Volume per atom and density across crystals of space group P4mm

Take 10 crystals of space group P4mm. Their volume per atom and density were worked out with PBE in the unnamed code, and that is what the table shows. We didn't calculate the mean atomic mass. You can read it off the chemical formula.

| crystal | volume per atom (Å³) | mean atomic mass (u) | density (g/cm³) |
|---|---|---|---|
| Sc2GaN3 | 12.91 | 33.6 | 4.32 |
| SrNiPt3 | 19.49 | 146.3 | 12.47 |
| B5P | 13.48 | 14.2 | 1.75 |
| Bi2Se3 | 29.43 | 131.0 | 7.39 |
| Ca2Ta3O | 23.34 | 106.5 | 7.58 |
| LuSc2N3 | 15.43 | 51.2 | 5.50 |
| SbTe2O3 | 18.88 | 70.8 | 6.23 |
| V2SiS3 | 16.26 | 37.7 | 3.85 |
| BeCd3S4 | 23.40 | 59.3 | 4.21 |
| In3Se | 28.60 | 105.9 | 6.15 |

The mean atomic mass and the density go the same way on the whole, in that the higher the one, the higher the other, as a rule rather than without fail. An exception is Bi2Se3: its mean atomic mass is higher than that of Ca2Ta3O (131.0 u against 106.5 u), yet its density is lower (7.39 g/cm³ against 7.58 g/cm³).